**Computed volume per atom and degree of spin polarisation near the Fermi level for crystals that contain cobalt**

The table below lists the volume per atom and degree of spin polarisation near the Fermi level of 17 crystals that contain cobalt, calculated with PW91 in SIESTA.

| crystal | structure | volume per atom (Å³) | degree of spin polarisation (%) |
|---|---|---|---|
| Ti3Co3Si2Ge | P-6 | 13.3 | 4.8 |
| MnCoPdPt5 | Pmm2 | 14.9 | 18.0 |
| Li2MnCoO4 | I-4m2 | 8.5 | 19.7 |
| Al2CoRh | C2/m | 13.5 | 26.1 |
| CoRh | R-3m | 12.9 | 36.7 |
| Nb2AlCo | F-43m | 15.6 | 40.9 |
| FeCo | CsCl type | 11.6 | 53.5 |
| CoMoSi | half-Heusler | 14.3 | 55.8 |
| Al5CoW2 | P4/mmm | 14.7 | 60.1 |
| CoAg2Sn | Pmm2 | 17.7 | 60.7 |
| Co2NiPt | P3m1 | 12.4 | 62.3 |
| Co2AuSn | P-6m2 | 17.1 | 65.1 |
| CoCu | WC type | 11.4 | 66.1 |
| FeCo3 | Cu3Au type | 11.1 | 70.0 |
| LaCo5 | P6/mmm | 14.5 | 80.4 |
| InCoO3 | P6_3/mmc | 11.5 | 80.7 |
| CoPt | CsCl type | 13.7 | 87.5 |

Compare the volume per atom and degree of spin polarisation near the Fermi level columns: no clear pattern links them. Among these crystals, Ti3Co3Si2Ge has the lowest degree of spin polarisation near the Fermi level (4.8 %) and CoPt the highest (87.5 %). For MnCoPdPt5 the volume per atom is 14.9 Å³ and the degree of spin polarisation near the Fermi level 18.0 %. For Al5CoW2 these are 14.7 Å³ and 60.1 %: nearly the same volume per atom, clearly different degree of spin polarisation near the Fermi level.